### Calculated maximum gap near the Fermi level and distance to the site's neighbours for point defects in crystals that contain titanium

For 8 point defects in crystals that contain titanium, maximum gap near the Fermi level and distance to the site's neighbours were calculated with PBE in the unnamed plane-wave code. The table sums up what came out.

```
crystal    crystal structure                                                              defect  max. gap near the Fermi level (eV)  mean distance to neighbours (Å)
HfTiO4                    Cm                                          Nb-doped, cell of 48 atoms                                 3.0                           2.0419
HfTi3O8                 Immm                                                            11.1% Nb                                 2.1                           2.0048
Mg2TiGeO6                 R3                                           N-doped, cell of 40 atoms                                 1.9                           2.0982
TiCl3                      –                                   Hg-doped, sheet, cell of 32 atoms                                 1.8                           2.7149
PbTiO3                  Cmm2  N-doped, −2.4% biaxial strain in the (110) plane, cell of 40 atoms                                 1.3                           2.0155
ZrTiPb2O6               Pmm2                                          In-doped, cell of 30 atoms                                 0.8                           2.3220
HfTiPb2O6               P4mm                                          In-doped, cell of 30 atoms                                 0.8                           2.6680
TiSeS                      –                                   Bi-doped, sheet, cell of 36 atoms                                 0.6                           3.0995
```

- In most cases a larger maximum gap near the Fermi level goes along with a smaller distance to the site's neighbours.
- N-doped Mg2TiGeO6 goes against this: its maximum gap near the Fermi level is larger than that of N-doped PbTiO3 (1.9 eV against 1.3 eV), yet its distance to the site's neighbours is larger (2.0982 Å against 2.0155 Å).
- If we split the table, the 3 crystals that contain lead come to 1.0 eV on average for maximum gap near the Fermi level, and the remaining ones to 1.9 eV.
- Nb-doped HfTiO4 comes out on top for maximum gap near the Fermi level with 3.0 eV, while Bi-doped TiSeS sits at the bottom with 0.6 eV.